Calculated work function and surface energy of films with (10-10) faces that contain molybdenum

In VASP 6.6.1, with PBEsol, the work function and surface energy were calculated for 17 films with (10-10) faces that contain molybdenum, and the table reports the results.

```
crystal          crystal structure    film  work function (eV)  surface energy (J/m²)
BaMoS3(10-10)             P6_3/mmc  17.3 Å                 3.7                   0.31
TlMo3Te3(10-10)             P6_3/m   8.2 Å                 3.7                   0.14
ZrMoP(10-10)                 P-62m  11.9 Å                 3.8                   2.48
HfMoP(10-10)                 P-62m  11.9 Å                 4.0                   2.54
NbMo2(10-10)                 P-3m1  11.6 Å                 4.1                   3.20
Al5Mo(10-10)                P6_322   8.5 Å                 4.2                   2.11
WMo2(10-10)              CdI2 type   3.8 Å                 4.2                   3.31
TiMoN2(10-10)                P-3m1   4.9 Å                 4.4                   2.12
W2Mo(10-10)              CdI2 type  15.4 Å                 4.4                   3.68
MoB2(10-10)               P6_3/mmc  10.1 Å                 4.5                   3.08
VMoC2(10-10)                  R-3m   4.3 Å                 4.5                   3.27
WMoN2(10-10)                 P-3m1   9.8 Å                 4.5                   2.25
VMoN2(10-10)                 P-3m1   7.2 Å                 4.5                   2.43
MoN(10-10)                P6_3/mmc   4.9 Å                 4.6                   2.19
Ni3Mo2P(10-10)            P6_3/mmc   4.1 Å                 4.6                   2.83
TaMo3N4(10-10)               P-3m1  12.3 Å                 4.7                   2.33
IrMo(10-10)                   R-3m   6.3 Å                 4.7                   3.11
```

The surface energy gives no clear indication of the work function here. Of all entries, W2Mo(10-10) shows the highest surface energy and TlMo3Te3(10-10) the lowest, with 3.68 J/m² and 0.14 J/m² respectively.